The table lists the minimum direct gaps of 11 crystals that contain oxygen, calculated with rev-vdW-DF2 in CP2K 2026.2. All structures were relaxed with PBEsol before these calculations. The mean atomic mass in the table is taken from the chemical formula, not from the calculations.

\begin{tabular}{lrrr}
\hline
crystal & structure & mean atomic mass (u) & minimum direct gap (eV) \\
\hline
HfSnPb2O6 & P4mm & 80.8 & 2.579 \\
HfO2 & P4\_2/nmc & 70.2 & 4.812 \\
MoBi2O6 & Cmce & 67.8 & 0.347 \\
ZrHf3O8 & Amm2 & 62.9 & 4.610 \\
Ba2ZnWO6 & Fm-3m & 62.0 & 3.207 \\
Cs2Al2Sb2O7 & P-3m1 & 51.9 & 3.607 \\
ZnSb2O6 & P4\_2/mnm & 45.0 & 0.665 \\
NbAlO4 & P-4m2 & 30.6 & 2.189 \\
CaTiO3 & R-3 & 27.2 & 3.712 \\
ScAlO3 & R32 & 24.0 & 4.529 \\
Si3GeO8 & C2 & 23.7 & 4.788 \\
\hline
\end{tabular}

Sorting by the mean atomic mass does not bring the minimum direct gap into any recognizable order.